For 13 crystals of three elements we calculated the formation energy and mean nearest-neighbour distance with PET-MAD-S 1.6, using UPET. The results are collected in the table below. The mean atomic mass given in the table is derived from the composition alone and is not a result of the calculations.

| crystal | mean atomic mass (u) | formation energy (eV/atom) | mean nearest-neighbour distance (Å) |
|---|---|---|---|
| Tl2BrF (P4/mmm) | 127 | −1.3057 | 3.14 |
| Rb5AgSe3 (P-62m) | 86 | −1.0048 | 3.07 |
| K6Br3N (Fm-3m) | 49 | −1.0342 | 2.96 |
| InAuTe2 (I-42d) | 142 | −0.2953 | 2.77 |
| Rb2PtSi2 (P-3m1) | 84 | −0.0682 | 2.72 |
| Zr2AlP (Pmn2_1) | 60 | −0.9983 | 2.59 |
| NaAg3F4 (Pm-3m) | 53 | −1.5842 | 2.44 |
| AgBSe2 (I-42d) | 69 | −0.1448 | 2.23 |
| KIF4 (I4/mcm) | 40 | −2.0662 | 2.17 |
| GaB3As4 (P-43m) | 50 | −0.0231 | 2.15 |
| TaNbC2 (P321) | 74 | −0.3001 | 2.14 |
| Mg4ZrN4 (P-43m) | 27 | −0.9467 | 2.10 |
| Al4GaN5 (R3m) | 25 | −1.4420 | 1.90 |

Tl2BrF shows the largest mean nearest-neighbour distance (3.14 Å) and Al4GaN5 the smallest (1.90 Å). The mean atomic mass and the mean nearest-neighbour distance broadly increase together across the table. TaNbC2 and K6Br3N depart from this pattern: with 74 u against 49 u, TaNbC2 has the higher mean atomic mass, yet its mean nearest-neighbour distance of 2.14 Å is smaller than the 2.96 Å found for K6Br3N.